The table we put together listed the Debye temperature and bulk modulus of 7 crystals that contain niobium, all calculated with PET-MAD-S 1.6 in UPET 0.3.1.

| crystal | elastic Debye temperature (K) | bulk modulus (GPa) |
|---|---|---|
| TaNbPd2 (Pccm) | 256.1 | 186 |
| NbWMo2 (Cmm2) | 355.8 | 179 |
| Ta2NbWO6 (Cm) | 467.2 | 209 |
| Nb4CN3 (Cmmm) | 573.0 | 261 |
| Ti3NbSi2Ge2 (Pm) | 466.4 | 121 |
| TaNbW2Si8 (P-1) | 577.6 | 173 |
| Nb12BiSb3 (Fm-3) | 370.0 | 150 |

For bulk modulus, the range ran from 121 GPa for Ti3NbSi2Ge2 up to 261 GPa for Nb4CN3. Put side by side, Debye temperature and bulk modulus showed no clear relation for these crystals. Nb4CN3 had a Debye temperature of 573.0 K and TaNbW2Si8 one of 577.6 K, nearly equal, yet the bulk modulus of Nb4CN3 was 261 GPa and that of TaNbW2Si8 was 173 GPa.